Mean nearest-neighbour distance, band gap and Grüneisen parameter of crystals that contain sulfur, calculated values

Using PBEsol in VASP, we calculated the mean nearest-neighbour distance, band gap and Grüneisen parameter of 9 crystals that contain sulfur, which the table below summarizes.

```
crystal    structure  mean nearest-neighbour distance (Å)  band gap (eV)  Grüneisen parameter at 300 K
TiS        NiAs type                                 2.45           0.00                          1.76
Sr2SeS        P4/mmm                                 3.05           2.13                          1.49
OsAsS         P2_1/c                                 2.35           1.22                          1.38
MgTiS3           R-3                                 2.40           0.76                          1.37
Al2S3           R-3c                                 2.37           2.40                          1.23
MgSO4           Cmcm                                 1.57           5.63                          1.09
AlCuS2         I-42d                                 2.27           1.76                          0.84
Zn2HgTeS2       P3m1                                 2.43           0.00                          0.69
CdHg2S3        I-4m2                                 2.54           0.00                          0.36
```

The mean nearest-neighbour distance and the Grüneisen parameter show no clear relation in this set. The mean nearest-neighbour distance of TiS (2.45 Å) is close to that of Zn2HgTeS2 (2.43 Å), whereas their Grüneisen parameter differs clearly, 1.76 compared with 0.69.